For 6 crystals that contain gold, we compute the volume per atom and density of states near the Fermi level with PBEsol, using VASP 6.6.1, and collect the results in the table below. Unlike the other columns, the mean atomic mass is not a calculated result but follows from the formula.

| crystal | structure | volume per atom (Å³) | DOS within 0.2 eV of the Fermi level (states/eV per atom) | mean atomic mass (u) |
|---|---|---|---|---|
| AlAu2 | I4/mmm | 16.122 | 0.2 | 140 |
| Au2Si | P6_3/mmc | 16.677 | 0.3 | 141 |
| InAu2Sb | P-6m2 | 22.359 | 0.3 | 158 |
| InCu2AgAu2 | I4mm | 16.855 | 0.3 | 124 |
| AuPtGe2 | Pnnm | 17.901 | 0.4 | 134 |
| TlAuP2 | R3m | 23.599 | 0.6 | 116 |

Crystals with a higher density of states near the Fermi level tend to have a larger volume per atom as well. The trend breaks for AuPtGe2 and InAu2Sb. Although the density of states near the Fermi level of AuPtGe2 is higher (0.4 states/eV per atom, compared with 0.3 states/eV per atom for InAu2Sb), the volume per atom of AuPtGe2 is smaller (17.901 Å³, compared with 22.359 Å³). Of all the crystals here, TlAuP2 shows the largest volume per atom, at 23.599 Å³, while AlAu2 shows the smallest volume per atom, at 16.122 Å³.